The table collects r2SCAN results from VASP 6.6.1 for the effective hole mass, density and volume per atom of 11 crystals of space group Cm that contain sulfur.

| crystal | hole mass (mₑ) | density (g/cm³) | volume per atom (Å³) |
|---|---|---|---|
| Ge3Sb2Te3S3 | 0.159 | 4.99 | 28.448 |
| Cd3HgSe2S2 | 0.278 | 5.77 | 27.328 |
| MgCd4HgSeS5 | 0.424 | 4.93 | 25.653 |
| Mg2ZnCd2Se2S3 | 0.742 | 4.05 | 24.283 |
| Mg6Te4SeS | 0.359 | 4.46 | 23.788 |
| Ag2SbPS6 | 1.761 | 3.97 | 23.455 |
| Zn3CdHg2S6 | 0.324 | 5.53 | 22.559 |
| Zn2CdHgS4 | 0.393 | 5.27 | 22.517 |
| ZnBeCdHgS4 | 0.458 | 5.09 | 21.045 |
| ScAl2InS6 | 2.124 | 3.23 | 20.899 |
| Mg5TeSeS3 | 0.869 | 3.54 | 19.874 |

The largest volume per atom belongs to Ge3Sb2Te3S3, with 28.448 Å³. At the other end, the volume per atom of Mg5TeSeS3 is smallest, with 19.874 Å³. Crystals with a larger effective hole mass tend to have a smaller volume per atom, although the trend is not strict. Compared with Zn3CdHg2S6, MgCd4HgSeS5 has a larger effective hole mass (0.424 mₑ against 0.324 mₑ) but a larger volume per atom (25.653 Å³ against 22.559 Å³), contrary to the trend.